### Electron affinity, ionisation energy, minimum direct gap and surface energy in films that contain oxygen

Here we collect the electron affinity, ionisation energy, minimum direct gap and surface energy of 17 films that contain oxygen. The values come from calculations with PBE, run in GPAW.

| crystal | crystal structure | film | electron affinity (eV) | ionisation energy (eV) | minimum direct gap (eV) | surface energy (J/m²) |
|---|---|---|---|---|---|---|
| GePbO4(010) | Cmmm | 6.9 Å | 7.20 | 7.6 | 0.4 | 0.6 |
| Li2NbBiO6(11-20) | R-3 | 7.9 Å | 6.14 | 7.0 | 0.8 | 1.0 |
| SiGeO4(010) | P2_1/c | 8.7 Å | 5.59 | 8.4 | 2.8 | 0.9 |
| ZnP2O6(001) | C2/c | 9.5 Å | 4.83 | 7.3 | 2.4 | 0.9 |
| TiO2(101) | rutile | 10.0 Å | 4.57 | 6.7 | 2.2 | 0.9 |
| ZnO(110) | zinc blende | 4.9 Å | 4.39 | 5.9 | 1.5 | 0.9 |
| SiGeN2O(010) | Cc | 11.4 Å | 4.24 | 6.6 | 2.4 | 1.7 |
| Al4SiO8(001) | C2/m | 7.4 Å | 4.14 | 6.5 | 2.4 | 1.5 |
| TaNbO5(010) | P2_1/m | 3.9 Å | 4.02 | 6.8 | 2.8 | 0.5 |
| MgZn3O4(010) | Cm | 4.9 Å | 3.97 | 5.8 | 1.9 | 1.0 |
| MgZnO2(11-20) | R-3m | 9.1 Å | 3.79 | 4.9 | 1.1 | 1.7 |
| HfTiO4(100) | Pmn2_1 | 3.9 Å | 3.31 | 7.6 | 4.3 | 0.4 |
| TeO2(010) | P2_12_12_1 | 10.2 Å | 2.88 | 5.8 | 3.0 | 0.3 |
| AlPO4(001) | P2_1 | 4.5 Å | 2.73 | 8.2 | 5.5 | 0.4 |
| ZrO2(100) | P4_2/nmc | 9.0 Å | 2.19 | 5.1 | 3.0 | 1.3 |
| LuYO3(11-20) | P3m1 | 7.3 Å | 1.79 | 4.4 | 2.8 | 1.4 |
| RbClO3(11-20) | R3m | 6.1 Å | 1.16 | 6.5 | 5.4 | 0.1 |

In most cases, a larger electron affinity comes with a smaller minimum direct gap. An exception is SiGeO4(010). Its electron affinity of 5.59 eV is larger than the 3.79 eV of MgZnO2(11-20). Its minimum direct gap of 2.8 eV is larger than the 1.1 eV of MgZnO2(11-20). The smallest minimum direct gap belongs to GePbO4(010) (0.4 eV). The largest belongs to AlPO4(001) (5.5 eV).